Point defects in crystals that contain copper and their computed distance to the site's neighbours and change in volume per atom

We computed distance to the site's neighbours and change in volume per atom with CHGNet 0.3.0 in the chgnet package for 8 point defects in crystals that contain copper, and the table gives the results.

```
crystal     crystal structure                      defect  mean distance to neighbours (Å)  change in volume (%)
Zn2CuAs2O8                P-1                     12.5% N                             1.76                  -2.5
Al2CuSiN4               P-6m2  Li-doped, cell of 32 atoms                             1.81                  -1.6
SrCu2O2              I4_1/amd                     12.5% N                             1.81                  -0.2
Al2CuIr                P4/mmm                      25% Zn                             2.60                   0.1
Cu3Ge                   P-6m2                    8.33% Fe                             2.65                   0.6
BaCu3O4                  Cmmm  Fe-doped, cell of 32 atoms                             2.00                   0.7
YCuO2                    R-3m                    14.3% Cd                             2.07                   0.8
CuBiSeO                P4/nmm  Sb-doped, cell of 32 atoms                             2.61                   1.8
```

Looking at the change in volume per atom, Sb-doped CuBiSeO sits at the top with 1.8 %, while Zn2CuAs2O8 with 12.5% N is at the bottom with -2.5 %. If you compare crystals two at a time, the one with the larger distance to the site's neighbours mostly also has the larger change in volume per atom. The tendency does not hold for Al2CuIr with 25% Zn compared with Fe-doped BaCu3O4. Although the distance to the site's neighbours of Al2CuIr with 25% Zn is larger, at 2.60 Å against 2.00 Å, its change in volume per atom of 0.1 % is smaller than the 0.7 % of Fe-doped BaCu3O4. Likewise, when we compare Cu3Ge with 8.33% Fe with YCuO2 with 14.3% Cd, we see a larger distance to the site's neighbours for Cu3Ge with 8.33% Fe (2.65 Å vs. 2.07 Å) together with a smaller change in volume per atom (0.6 % vs. 0.8 %).